Computed product of resistivity and mean free path, formation energy, volume per atom and c-axis Drude plasma energy of crystals that contain lutetium

This table lists the product of resistivity and mean free path, formation energy, volume per atom and c-axis Drude plasma energy of 9 crystals that contain lutetium. All values were calculated with PBEsol in the unnamed plane-wave code.

```
crystal,structure,resistivity × mean free path (×10⁻¹⁶ Ω m²),formation energy (eV/atom),volume per atom (Å³),c-axis Drude plasma energy (eV)
LuCdGe,P6_3mc,17.370,-0.4013,20.420,4.6
LuB2,P6/mmm,10.002,-0.7528,10.861,5.7
LuAuSn,P6_3mc,65.147,-0.7897,22.063,1.4
LuRu2Si2,I4/mmm,12.581,-0.8871,15.888,5.5
LuPdGe,P6_3mc,11.451,-0.9332,18.296,5.3
Lu2Y2O,P4/mmm,13.055,-1.1393,22.250,3.5
Lu3Sb2S,P-3m1,25.940,-1.2979,24.058,2.6
Lu3N2,R-3m,18.962,-1.5005,16.145,1.9
LuZrN2,R-3m,10.952,-1.9647,12.273,6.4
```

Crystals with a larger product of resistivity and mean free path tend to have a lower c-axis Drude plasma energy. Compare LuCdGe with Lu2Y2O. The product of resistivity and mean free path is 17.370 ×10⁻¹⁶ Ω m² for LuCdGe and 13.055 ×10⁻¹⁶ Ω m² for Lu2Y2O. By the tendency, you would expect the opposite of what we find: the c-axis Drude plasma energy of LuCdGe is higher, 4.6 eV against 3.5 eV. LuZrN2 has the highest c-axis Drude plasma energy in the table, at 6.4 eV. LuAuSn has the lowest c-axis Drude plasma energy, at 1.4 eV.